**The lattice parameter a and Young's modulus of crystals of space group P-43m that contain carbon**

For this report, the lattice parameter a and Young's modulus of 13 crystals of space group P-43m that contain carbon were calculated with PET-MAD-S 1.6 using UPET, and the results are collected in the following table.

\begin{tabular}{lrr}
\hline
crystal & a (Å) & Young's modulus (GPa) \\
\hline
Ge5C3 & 4.86 & 228.47 \\
HfTa3C4 & 4.87 & 221.80 \\
Ge7C & 5.40 & 129.20 \\
Si7C & 5.17 & 165.75 \\
SiSn3C4 & 4.87 & 255.73 \\
Zr4GeC3 & 5.31 & 106.61 \\
SiC7 & 3.80 & 806.59 \\
Si3SnC4 & 4.54 & 369.14 \\
Hf3TaC4 & 4.97 & 181.11 \\
GeSn4C3 & 5.32 & 132.54 \\
Si4Ge3C & 5.24 & 162.28 \\
Sn5C3 & 5.45 & 105.78 \\
Si4GeC3 & 4.65 & 309.26 \\
\hline
\end{tabular}

In most cases, the crystals with a larger lattice parameter a are the ones whose Young's modulus is lower, so the two properties tend to change in opposite directions. When Ge7C and Zr4GeC3 are compared, the tendency is reversed: Ge7C has the larger lattice parameter a, 5.40 Å against 5.31 Å, yet its Young's modulus is higher, 129.20 GPa against 106.61 GPa. Of all the crystals in the table, SiC7 has the highest Young's modulus at 806.59 GPa, while Sn5C3 has the lowest Young's modulus at 105.78 GPa. If the table is split into the 6 crystals that contain silicon and the others, the mean Young's modulus is 344.79 GPa for the first group and 157.93 GPa for the second.